Films with (110) faces, with calculated ionisation energy, band gap and electron affinity

The table below gives ionisation energy, band gap and electron affinity for 7 films with (110) faces, calculated with PBE+D2 using Quantum ESPRESSO 7.5. The structures used here are not relaxed with the same method. They were relaxed earlier with PBE.

```
crystal,crystal structure,film,ionisation energy (eV),band gap (eV),electron affinity (eV)
In3SbAs2(110),–,"13 Å, Sb at the surface",4.52,0.26,4.263
SiSn(110),zinc blende,"10.7 Å, H-capped",4.56,0.94,3.617
InSb(110),–,"9 Å, Sb at the surface",4.56,0.70,3.857
In2SbAs(110),–,"9 Å, As at the surface",4.72,0.56,4.153
InAs(110),–,"13 Å, As at the surface",4.86,0.49,4.372
In3As2P(110),–,"13 Å, P at the surface",4.98,0.49,4.493
ZrSiO4(110),F-43m,11.7 Å,5.53,1.01,4.526
```

As a rule, the electron affinity is larger where the ionisation energy is higher. This is a tendency, not a strict law. SiSn(110) and In3SbAs2(110) are an example where the tendency fails: the ionisation energy of SiSn(110) is higher (4.56 eV against 4.52 eV), and still its electron affinity, 3.617 eV, is smaller than the 4.263 eV found for In3SbAs2(110). Of the crystals listed, ZrSiO4(110) has the largest electron affinity (4.526 eV) and SiSn(110) the smallest (3.617 eV). Averaging the electron affinity over the 4 crystals that contain arsenic gives 4.320 eV. The same average over the other crystals gives 4.000 eV.